Each row below is one of 9 point defects in crystals that contain antimony, with its change in volume per atom, distance to the site's neighbours, maximum gap near the Fermi level and substitution energy as calculated by the unnamed code using PBE.

| crystal | crystal structure | defect | change in volume (%) | mean distance to neighbours (Å) | max. gap near the Fermi level (eV) | substitution energy (eV) |
|---|---|---|---|---|---|---|
| Sb4Te4SeS | P1 | I-doped, cell of 30 atoms | 2.457 | 3.2905 | 0.5 | 0.1 |
| Al4SbAs2P | P-42m | Te-doped, cell of 32 atoms | 2.155 | 2.7470 | 0.7 | 1.1 |
| KSbSe2 | P2/c | Bi-doped, cell of 32 atoms | 1.954 | 2.9474 | 0.5 | 2.1 |
| BSb | zinc blende | Be-doped, cell of 32 atoms | 1.095 | 2.3487 | 0.7 | -0.2 |
| Al2InSb3 | Cm | Zn-doped, cell of 24 atoms | -0.478 | 2.6767 | 0.5 | 0.5 |
| Ag3SbS3 | R3c | As-doped, cell of 42 atoms | -0.664 | 2.3137 | 1.0 | 0.3 |
| SrLiSbS3 | P2_1/c | Co-doped, cell of 24 atoms | -1.798 | 2.3490 | 0.3 | 2.9 |
| BaSb2O6 | P-31m | Ca-doped, cell of 54 atoms | -2.146 | 2.6028 | 2.8 | 0.7 |
| ZnSb2O4 | P4_2/mbc | Al-doped, cell of 28 atoms | -5.765 | 1.9456 | 2.2 | -2.7 |

On the whole, distance to the site's neighbours and change in volume per atom rise together here: a larger distance to the site's neighbours usually comes with a larger change in volume per atom. An example that goes the other way: the distance to the site's neighbours of Ca-doped BaSb2O6 (2.6028 Å) is larger than that of Be-doped BSb (2.3487 Å), and still Ca-doped BaSb2O6 has a smaller change in volume per atom, -2.146 % compared with 1.095 %.